Calculated formation energy, Debye temperature and mean nearest-neighbour distance of crystals of four elements

The table lists the formation energy, Debye temperature and mean nearest-neighbour distance of 15 crystals of four elements, calculated with PET-OMat-S in UPET. The mean atomic mass is not a calculated quantity. It follows directly from the chemical formula.

```
crystal	formation energy (eV/atom)	mean atomic mass (u)	elastic Debye temperature (K)	mean nearest-neighbour distance (Å)
In3AgAs2Te2 (P-4m2)	-0.2594	107	190	2.73
KEuZn5Pd5 (Cmm2)	-0.4743	88	269	2.70
CdHgSeS (Pmm2)	-0.3886	106	174	2.62
Al2NiCu2Rh3 (Fmm2)	-0.3061	69	359	2.58
Ti2Pt2SiGe (P-4m2)	-0.9135	98	336	2.56
Al4NiCu2Pt (Pmm2)	-0.5045	61	337	2.56
Mn3PtIrMo3 (Pm)	-0.1129	105	398	2.55
Mn3Co2RuGe6 (Cmmm)	-0.1651	68	450	2.47
ZrZnCu2Se4 (Aem2)	-0.5764	75	178	2.43
LiFe3Co3Ge4 (R3m)	-0.1795	58	429	2.42
Ni2IrSi2Ge (Pm)	-0.3762	73	387	2.39
Co2SbAsS2 (P2_1)	-0.3764	63	455	2.34
HfCrWN3 (P3m1)	-0.7049	76	427	2.14
Sc2Al3InN6 (P31m)	-1.1870	31	591	1.96
ZnBeGe2N4 (I-4)	-0.4308	34	690	1.85
```

Among the listed crystals, Debye temperature is highest for ZnBeGe2N4 (690 K) and lowest for CdHgSeS (174 K). Crystals with a larger mean nearest-neighbour distance tend to have a lower Debye temperature. Compared with ZrZnCu2Se4, Al2NiCu2Rh3 has a larger mean nearest-neighbour distance (2.58 Å against 2.43 Å), while its Debye temperature is higher (359 K against 178 K). Mean nearest-neighbour distance is almost the same for ZrZnCu2Se4 and LiFe3Co3Ge4 (2.43 Å, 2.42 Å), whereas their Debye temperature values are 178 K and 429 K.